The table lists band gaps for 9 crystals of space group P312 that contain oxygen, calculated with r2SCAN in VASP. The crystal structures were relaxed with PBE beforehand. The mean atomic mass is not a calculated result. It follows from the chemical formula.

| crystal | mean atomic mass (u) | band gap (eV) |
|---|---|---|
| LaHfTaO6 | 66 | 4.7 |
| LaZrTaO6 | 56 | 4.6 |
| LaTiTaO6 | 52 | 3.9 |
| LaTiAsO6 | 40 | 3.0 |
| ScInCu2O4 | 44 | 1.5 |
| LaTiSO6 | 35 | 0.0 |
| LuTiTeO6 | 50 | 0.0 |
| LuTiSO6 | 39 | 0.0 |
| LuTiSeO6 | 44 | 0.0 |

Of the crystals listed, 3 contain tantalum. Their mean band gap is 4.4 eV, against 0.8 eV for the others. Where the band gap is larger, the mean atomic mass is usually higher too. The tendency does not hold for LaTiAsO6 compared with LuTiTeO6. With band gap values of 3.0 eV and 0.0 eV, their mean atomic masses are 40 u and 50 u, so the mean atomic mass of LaTiAsO6 is lower.